Density, formation energy, mean nearest-neighbour distance and lattice parameter b of crystals of space group Pm

This table gives density, formation energy, mean nearest-neighbour distance and lattice parameter b for 15 crystals of space group Pm. Calculations done in VASP 6.6.1 at the PBE+D3(BJ) level.

```
crystal         density (g/cm³)  formation energy (eV/atom)  mean nearest-neighbour distance (Å)   b (Å)
ReW3Se6S2                  9.19                     −0.5217                               2.4814  3.2443
NbW3Se4S4                  7.98                     −0.8106                               2.4540  3.2549
TaW3Te2Se6                 9.49                     −0.4805                               2.5763  3.3707
TaMo3Te3Se5                7.93                     −0.5178                               2.5883  3.3915
VInP2Br2                   5.09                     −0.3005                               2.5049  3.5129
YTaSe3S3                   5.89                     −0.9892                               2.4794  3.5832
HfSn3SeS7                  5.09                     −0.7535                               2.5694  3.6572
Pt4TeSe6S                  9.77                     −0.3775                               2.5111  3.7860
Sb8TeSe4S7                 5.41                     −0.3096                               2.5976  3.9158
Bi2Sb2TeSe2S3              6.48                     −0.2969                               2.7965  4.0542
Bi4Sb4TeSe11               6.96                     −0.3253                               2.8723  4.1036
Bi4SbAs3Te6Se6             7.16                     −0.2127                               2.8896  4.1216
Sb4Te4SeS                  6.32                     −0.1659                               2.8978  4.1659
Bi4Sb3AsTe6Se6             7.15                     −0.2507                               2.9386  4.1770
InSb3Te4Se2                6.53                     −0.2074                               2.9151  4.1946
```

For mean nearest-neighbour distance, Bi4Sb3AsTe6Se6 is at the top with 2.9386 Å and NbW3Se4S4 at the bottom with 2.4540 Å. Sorting by mean nearest-neighbour distance roughly sorts by lattice parameter b too. A larger mean nearest-neighbour distance mostly goes with a larger lattice parameter b. One case that does not fit: TaW3Te2Se6 against YTaSe3S3. The mean nearest-neighbour distance of TaW3Te2Se6 is larger (2.5763 Å against 2.4794 Å). Its lattice parameter b is smaller (3.3707 Å against 3.5832 Å). Same for TaMo3Te3Se5 and Pt4TeSe6S. TaMo3Te3Se5 has the larger mean nearest-neighbour distance, 2.5883 Å against 2.5111 Å. Its lattice parameter b of 3.3915 Å is still smaller than the 3.7860 Å of Pt4TeSe6S.